### Volume per atom and Debye temperature for a set of crystals that contain iridium

Below, 9 crystals that contain iridium are listed together with their volume per atom and Debye temperature. All values were computed in CP2K with PBEsol.

\begin{tabular}{lrrr}
\hline
crystal & structure & volume per atom (Å³) & elastic Debye temperature (K) \\
\hline
IrBi3 & Im-3 & 29.4 & 203.91 \\
IrSn2 & fluorite & 22.2 & 218.76 \\
BaIrO3 & cubic perovskite & 13.0 & 378.64 \\
IrAs3 & Im-3 & 19.5 & 385.19 \\
NiIrSi4 & P4/mmm & 14.2 & 385.64 \\
NiIr & P4/mmm & 12.3 & 428.60 \\
TaCoIrRu & Pmmm & 13.6 & 441.80 \\
TiCo2Ir & P4/mmm & 12.1 & 491.17 \\
Sr2TiIrO6 & I4/m & 12.0 & 514.59 \\
\hline
\end{tabular}

A larger volume per atom is, for most entries, accompanied by a lower Debye temperature. This does not apply to every pair. NiIrSi4 has a larger volume per atom than BaIrO3 (14.2 Å³ and 13.0 Å³) and nevertheless a higher Debye temperature (385.64 K and 378.64 K). Among these crystals, Sr2TiIrO6 has the highest Debye temperature (514.59 K) and IrBi3 the lowest Debye temperature (203.91 K).